**Calculated band gap, surface energy and mean nearest-neighbour distance of films with (110) faces**

Each row gives the calculated band gap, surface energy and mean nearest-neighbour distance for one of 11 films with (110) faces. The calculations used PBEsol, run in VASP.

| crystal | crystal structure | film | band gap (eV) | surface energy (J/m²) | mean nearest-neighbour distance (Å) |
|---|---|---|---|---|---|
| RbBr(110) | CsCl type | 11.5 Å | 3.7 | 0.17 | 3.491 |
| Pt(110) | fcc | 4.2 Å | 0.0 | 2.41 | 2.633 |
| InAgSe2(110) | I-42d | 4.3 Å | 1.8 | 0.30 | 2.529 |
| WSi2(110) | I4/mmm | 9.1 Å | 0.0 | 2.53 | 2.523 |
| LaNiBi(110) | half-Heusler | 4.7 Å | 0.6 | 0.91 | 2.513 |
| AlFe(110) | CsCl type | 6.0 Å | 0.0 | 2.38 | 2.450 |
| FeCoNi2(110) | P4mm | 3.5 Å | 0.0 | 2.67 | 2.351 |
| ZnSiP2(110) | I-42d | 9.5 Å | 0.9 | 0.96 | 2.248 |
| GaN(110) | zinc blende | 11.1 Å | 1.6 | 1.95 | 1.911 |
| MgSiN2(110) | I-42d | 4.9 Å | 2.0 | 2.22 | 1.767 |
| SiO2(110) | rutile | 5.9 Å | 4.1 | 1.08 | 1.703 |

The band gap and the surface energy broadly move in opposite directions across the table. An exception is MgSiN2(110). With a larger band gap than LaNiBi(110) (2.0 eV and 0.6 eV), it has the higher surface energy (2.22 J/m² and 0.91 J/m²). SiO2(110) and InAgSe2(110) form a further exception. Although SiO2(110) has a larger band gap (4.1 eV, compared with 1.8 eV for InAgSe2(110)), its surface energy is higher: 1.08 J/m², compared with 0.30 J/m².